The values in the following table are the band gaps of 11 crystals that contain magnesium. I obtained them from r2SCAN+D3(BJ) calculations carried out in GPAW. The structures used here had been relaxed beforehand with PBEsol, not with the method of the calculations themselves. The mean atomic mass in the table is not a result of the calculations. It follows directly from the formula.

<table>
<tr><th>crystal</th><th>structure</th><th>band gap (eV)</th><th>mean atomic mass (u)</th></tr>
<tr><td>Mg2SiO4</td><td>spinel</td><td>5.969</td><td>20.10</td></tr>
<tr><td>MgAl4CdO8</td><td>F-43m</td><td>4.306</td><td>26.62</td></tr>
<tr><td>MgGeN2</td><td>I-42d</td><td>3.205</td><td>31.24</td></tr>
<tr><td>MgZn2O3</td><td>I4/mmm</td><td>2.248</td><td>33.84</td></tr>
<tr><td>MgGa4CdO8</td><td>F-43m</td><td>2.892</td><td>38.83</td></tr>
<tr><td>MgBeCdS3</td><td>P3m1</td><td>2.696</td><td>40.32</td></tr>
<tr><td>MgCdHgS3</td><td>P3m1</td><td>1.217</td><td>72.25</td></tr>
<tr><td>MgCdSe2</td><td>P3m1</td><td>1.943</td><td>73.66</td></tr>
<tr><td>Mg2Zn2Te3Se</td><td>Pm</td><td>1.335</td><td>80.14</td></tr>
<tr><td>MgPbSeC</td><td>R3m</td><td>0.000</td><td>80.62</td></tr>
<tr><td>MgIn3</td><td>Cu3Au type</td><td>0.000</td><td>92.19</td></tr>
</table>

A larger band gap mostly goes with a lower mean atomic mass in this table. Compare MgGa4CdO8 and MgZn2O3. Although the band gap of MgGa4CdO8 (2.892 eV) is larger than that of MgZn2O3 (2.248 eV), the mean atomic mass of MgGa4CdO8 (38.83 u) is higher than that of MgZn2O3 (33.84 u). A mean band gap of 3.854 eV for the 4 crystals that contain oxygen stands against a mean of 1.485 eV for all others.